Crystals of space group Amm2 and their band gaps

Calculations with PBE in ABINIT provide the band gaps of 10 crystals of space group Amm2, which are given in the table below. The calculations use structures that had previously been relaxed with PBEsol. Of the quantities listed, only the mean atomic mass is obtained from the formula rather than from the calculations. It is usual for PBE to give band gaps that are smaller than those measured. Whether all of these crystals can actually be made is not shown by calculations of this kind, and some of them exist only on paper.

```
crystal      band gap (eV)  mean atomic mass (u)
Li4PC2N3             2.237                    12
ZnBe3O4              3.653                    20
SrTiO3               1.943                    37
Li2TaNbO6            3.449                    38
CaZn2CdO4            0.945                    43
V2AsP                0.000                    52
TiTaSi4              0.000                    57
Hf2NbSnO8            0.000                    58
In5Au3Sn3Sb          0.000                   137
ZnHg2PbTe4           0.000                   148
```

Averaged over the 5 crystals that contain oxygen, the band gap is 1.998 eV. For the remaining crystals the mean is 0.447 eV. As the band gap increases, the mean atomic mass mostly decreases. An exception is ZnBe3O4. Its band gap of 3.653 eV exceeds the 2.237 eV of Li4PC2N3, but its mean atomic mass, 20 u, is higher than that of Li4PC2N3, 12 u.